**Computed elastic constant C33, Debye temperature and maximum zone-centre phonon frequency without LO shift for crystals of space group P-6m2**

Below are 13 crystals of space group P-6m2. Their elastic constant C33, Debye temperature and maximum zone-centre phonon frequency without LO shift were calculated with PBEsol. The program was the unnamed code.

```
crystal,C33 (GPa),elastic Debye temperature (K),"max. phonon at Γ, no LO shift (cm⁻¹)"
Nb4VC2N3,795.63,728,681
Ta2MoN3,760.04,597,601
Zr2TiNbN4,581.65,688,668
SrMgGe,40.02,270,289
HfNb2VN4,642.17,670,671
HfMo3N4,543.51,550,637
HfRuWC,513.29,402,663
Mo2SbAs,350.52,411,283
ZrNb2MoN4,615.62,677,652
Zr3HfN4,549.90,622,650
Ta2VN3,875.53,686,644
InCuAu2,155.71,148,206
AlRuWC,483.14,442,670
```

- Nb4VC2N3 has the highest Debye temperature, with 728 K. InCuAu2 has the lowest, with 148 K.
- Crystals with a higher Debye temperature mostly have a higher elastic constant C33 as well.
- Not every pair follows the trend. For Zr2TiNbN4, the Debye temperature is 688 K and the elastic constant C33 is 581.65 GPa. For Ta2MoN3, they are 597 K and 760.04 GPa. So Zr2TiNbN4 has the higher Debye temperature but the lower elastic constant C33.